Table of change in volume per atom and distance to the site's neighbours for point defects in crystals that contain oxygen

Calculated values of change in volume per atom and distance to the site's neighbours are given for 9 point defects in crystals that contain oxygen. All calculations were carried out in the unnamed code at the PBEsol level.

```
crystal,crystal structure,defect,change in volume (%),mean distance to neighbours (Å)
GaAgO2,Pna2_1,"Se-doped, cell of 32 atoms",3.723,2.391
BiVO4,I4_1/amd,"S-doped, cell of 36 atoms",3.228,2.099
MgZnO2,R-3m,"Ga-doped, cell of 32 atoms",1.576,2.067
Gd2SeO2,P-3m1,8.33% F,0.835,2.413
AlGa2InO6,Cm,"Co-doped, cell of 30 atoms",0.129,1.857
Ba4Zr3O10,I4/mmm,"Na-doped, cell of 34 atoms",-0.616,2.907
Ta2O5,Pmmn,12.5% Rh,-0.941,1.943
BaTiO3,R3m,"Na-doped, cell of 45 atoms",-0.961,2.821
Ti3PbO7,P2_1/m,"Sb-doped, cell of 44 atoms",-0.966,2.260
```

Among the listed crystals, the distance to the site's neighbours of Na-doped Ba4Zr3O10 is largest and that of Co-doped AlGa2InO6 is smallest, with 2.907 Å and 1.857 Å respectively. In this table, the change in volume per atom does not follow the distance to the site's neighbours in any clear way. The distance to the site's neighbours of Se-doped GaAgO2 is 2.391 Å and that of Gd2SeO2 with 8.33% F is 2.413 Å, so the two are close in this respect. Their change in volume per atom, however, is 3.723 % and 0.835 % respectively.